Mean nearest-neighbour distance and band gap of films that contain aluminium

Listed here are 17 films that contain aluminium together with their mean nearest-neighbour distance and band gap, which were obtained from PBE calculations in VASP.

| crystal | crystal structure | film | mean nearest-neighbour distance (Å) | band gap (eV) |
|---|---|---|---|---|
| Ti2Al3Ir(010) | – | 12 Å, Ir at the surface | 2.69 | 0.0 |
| ZnAl3(111) | Cu3Au type | 13.9 Å | 2.83 | 0.0 |
| AlGaO3(0001) | – | 9 Å, Ga at the surface | 1.87 | 3.5 |
| Al3As2P(11-20) | P3m1 | 6.0 Å | 2.41 | 0.4 |
| AlInCu(110) | – | 9 Å, In at the surface | 2.62 | 0.0 |
| SrAlCdSi2(11-20) | P3m1 | 8.6 Å | 2.67 | 0.0 |
| Al2Ga2InSb5(11-20) | R3m | 4.5 Å | 2.67 | 1.2 |
| Al9Ir2(001) | P2_1/c | 4.4 Å | 2.46 | 0.0 |
| AlCu(11-20) | R-3m | 7.0 Å | 2.56 | 0.0 |
| AlAuO2(11-20) | P6_3/mmc | 4.4 Å | 1.88 | 0.9 |
| MgAl2(100) | Cmcm | 4.2 Å | 2.88 | 0.0 |
| Al5GaN6(10-10) | P31m | 14.1 Å | 1.87 | 2.9 |
| AlAs(11-20) | wurtzite | 4.0 Å | 2.42 | 2.0 |
| AlN(110) | zinc blende | 10.9 Å | 1.86 | 2.5 |
| AlPt(001) | – | 10 Å, Al at the surface | 2.56 | 0.0 |
| TiAl2(001) | I4_1/amd | 18.2 Å | 2.74 | 0.0 |
| GaAlSb2(11-20) | P3m1 | 4.4 Å | 2.64 | 1.4 |

Among these crystals, MgAl2(100) has the largest mean nearest-neighbour distance, 2.88 Å, and AlN(110) the smallest mean nearest-neighbour distance, 1.86 Å. There is a general tendency for the mean nearest-neighbour distance to be smaller where the band gap is larger. One deviation concerns Al2Ga2InSb5(11-20) and Al9Ir2(001), where the band gap is larger for Al2Ga2InSb5(11-20) (1.2 eV, compared with 0.0 eV for Al9Ir2(001)) but the mean nearest-neighbour distance of Al2Ga2InSb5(11-20) (2.67 Å) is larger than that of Al9Ir2(001) (2.46 Å).